## Point defects in crystals that contain copper: maximum shift of a host atom, outward shift of the neighbours and density of states near the Fermi level

Each row of the table is one of 12 point defects in crystals that contain copper, and the columns give the maximum shift of a host atom, outward shift of the neighbours and density of states near the Fermi level. All values come from calculations with PBEsol, run in VASP.

```
crystal     crystal structure                                              defect  max. shift of a host atom (Å)  mean outward shift of neighbours (Å)  DOS within 0.4 eV of the Fermi level (states/eV per atom)
In2Cu            antifluorite                 Cu-on-In antisite, cell of 24 atoms                            0.1                                -0.033                                                       0.35
AlCu                     R-3m                 Al-on-Cu antisite, cell of 32 atoms                            0.1                                 0.026                                                       0.31
MgCuSn           half-Heusler                        Mg vacancy, cell of 23 atoms                            0.0                                -0.016                                                       0.39
Sr2Cu2SiGe               Pmm2                        Ge vacancy, cell of 23 atoms                            0.2                                 0.181                                                       0.49
AlCuPt2                P4/mmm                        Pt vacancy, cell of 31 atoms                            0.1                                -0.047                                                       0.23
MgCu                     P4mm  Mg-on-Cu antisite (13-fold site), cell of 24 atoms                            0.1                                 0.082                                                       0.31
AlCu3              Cu3Au type   Al-on-Cu antisite (site 2 of 2), cell of 32 atoms                            0.1                                 0.021                                                       0.30
CoCu                     R-3m                        Cu vacancy, cell of 31 atoms                            0.1                                -0.038                                                       1.01
Al3NiCuPt              I4/mmm   Pt-on-Ni antisite (site 2 of 2), cell of 24 atoms                            0.1                                 0.078                                                       0.27
CuAsS                    Pnma                  S-on-Cu antisite, cell of 24 atoms                            0.5                                 0.171                                                       0.26
Ti2CuW2                    Cm                        Cu vacancy, cell of 24 atoms                            0.1                                -0.016                                                       0.98
ZrCuSiAs               P4/nmm                 As-on-Cu antisite, cell of 32 atoms                            0.2                                 0.100                                                       0.29
```

- There is a tendency, with some exceptions, for the maximum shift of a host atom to be larger in crystals where the outward shift of the neighbours is larger.
- The Mg vacancy in MgCuSn and the Pt vacancy in AlCuPt2 go against this tendency. The outward shift of the neighbours of the Mg vacancy in MgCuSn (-0.016 Å) is larger than that of the Pt vacancy in AlCuPt2 (-0.047 Å), yet its maximum shift of a host atom (0.0 Å) is smaller than the maximum shift of a host atom of the Pt vacancy in AlCuPt2 (0.1 Å).
- The outward shift of the neighbours ranges from -0.047 Å for the Pt vacancy in AlCuPt2 to 0.181 Å for the Ge vacancy in Sr2Cu2SiGe.